Calculated density, bulk modulus and Young's modulus of crystals that contain sulfur

We ran Stillinger-Weber calculations in LAMMPS 22 Jul 2025 on 12 crystals that contain sulfur and collected their density, bulk modulus and Young's modulus in the table below. Keep in mind that the mean atomic mass is fixed by the formula and is not an output of the calculations.

| crystal | density (g/cm³) | bulk modulus (GPa) | Young's modulus (GPa) | mean atomic mass (u) |
|---|---|---|---|---|
| Zn5Te2S3 (C2) | 4.82 | 88.3 | 92.05 | 68 |
| ZnHg3S4 (Cm) | 6.96 | 68.5 | 60.31 | 99 |
| Hg4Te2SeS (Aem2) | 8.11 | 49.8 | 45.92 | 146 |
| CdHg2SeS2 (Cmc2_1) | 7.00 | 61.5 | 70.11 | 109 |
| Zn6Cd2Se3S5 (P3m1) | 4.78 | 79.0 | 87.77 | 63 |
| Hg5Te2Se2S (Imm2) | 8.13 | 49.2 | 44.95 | 145 |
| ZnCd4Se3S2 (Imm2) | 5.32 | 60.5 | 87.65 | 82 |
| Zn2Hg4Te3Se2S (Pm) | 7.37 | 52.5 | 48.49 | 125 |
| Zn2CdHg2S5 (Imm2) | 5.85 | 72.8 | 74.33 | 80 |
| Zn8TeSe3S4 (Pm) | 4.76 | 80.5 | 84.42 | 63 |
| CdHg4S5 (R3m) | 7.12 | 67.0 | 71.86 | 108 |
| Zn2CdHgSe3S (Pm) | 6.06 | 65.7 | 73.92 | 89 |

If you sort by Young's modulus, you will see the density fall as the Young's modulus rises for most of the crystals, though not for every one. Take Zn5Te2S3 (Young's modulus 92.05 GPa, density 4.82 g/cm³) and Zn8TeSe3S4 (Young's modulus 84.42 GPa, density 4.76 g/cm³). The first has the higher Young's modulus, but its density is higher, which goes against the trend. CdHg4S5 and ZnHg3S4 are another exception: CdHg4S5 has the higher Young's modulus (71.86 GPa against 60.31 GPa), yet its density is higher (7.12 g/cm³ against 6.96 g/cm³).